Elastic constant C11 and maximum zone-centre phonon frequency without LO shift of crystals that contain nickel

Given below are elastic constant C11 and maximum zone-centre phonon frequency without LO shift of 13 crystals that contain nickel, as calculated with CHGNet 0.3.0 using the chgnet package.

| crystal | structure | C11 (GPa) | max. phonon at Γ, no LO shift (cm⁻¹) |
|---|---|---|---|
| Cr3NiO6 | R3 | 218.6 | 427.92 |
| CdNiO2 | R-3m | 150.2 | 397.90 |
| Sc2NiSnO6 | P-6m2 | 206.4 | 658.12 |
| Ni3GeS4O | P-6m2 | 158.9 | 910.80 |
| NiSi2 | fluorite | 94.5 | 56.12 |
| GaNi3 | Cu3Au type | 200.3 | 226.20 |
| NiBiO3 | R3m | 148.3 | 486.39 |
| Ni3Si | Cu3Au type | 257.8 | 246.97 |
| Ba2VNiO6 | P4/mmm | 196.5 | 618.81 |
| Ni3Ge | Cu3Au type | 210.4 | 198.59 |
| Ni3Sb | Cu3Au type | 236.9 | 177.57 |
| Mg2Ni | antifluorite | 84.8 | 234.04 |
| InNi2PO6 | R3 | 266.6 | 736.59 |

InNi2PO6 has the highest elastic constant C11 in the table, at 266.6 GPa. Mg2Ni has the lowest, at 84.8 GPa. No clear relation between the elastic constant C11 and the maximum zone-centre phonon frequency without LO shift is seen in this table. With almost equal elastic constant C11, 206.4 GPa for Sc2NiSnO6 and 210.4 GPa for Ni3Ge, the two still differ clearly in maximum zone-centre phonon frequency without LO shift (658.12 cm⁻¹ and 198.59 cm⁻¹).